The following values of Debye temperature, Poisson's ratio and effective hole mass were computed for 8 crystals that contain hydrogen. All calculations were performed with PBEsol in VASP 6.6.1.

| crystal | structure | elastic Debye temperature (K) | Poisson's ratio | hole mass (mₑ) |
|---|---|---|---|---|
| PbHCl | P4/nmm | 219 | 0.2983 | 0.37 |
| LiAgH2 | R-3m | 311 | 0.2899 | 0.12 |
| K4H3I | Pm-3m | 217 | 0.2440 | 3.94 |
| BaSrH4 | P4/mmm | 309 | 0.2416 | 0.31 |
| BaSr2Al3Ge3H3 | R3 | 374 | 0.1864 | 0.75 |
| SrAlGeH | P3m1 | 393 | 0.1825 | 0.66 |
| SrGaGeH | P3m1 | 355 | 0.1803 | 0.21 |
| BaLiH3 | cubic perovskite | 465 | 0.1149 | 0.32 |

On the whole, a higher Poisson's ratio is accompanied by a lower Debye temperature, though some exceptions occur. If PbHCl is compared with K4H3I, the tendency is seen to be reversed. The Poisson's ratio of PbHCl (0.2983) is higher than that of K4H3I (0.2440), whereas its Debye temperature (219 K) is higher than that of K4H3I (217 K).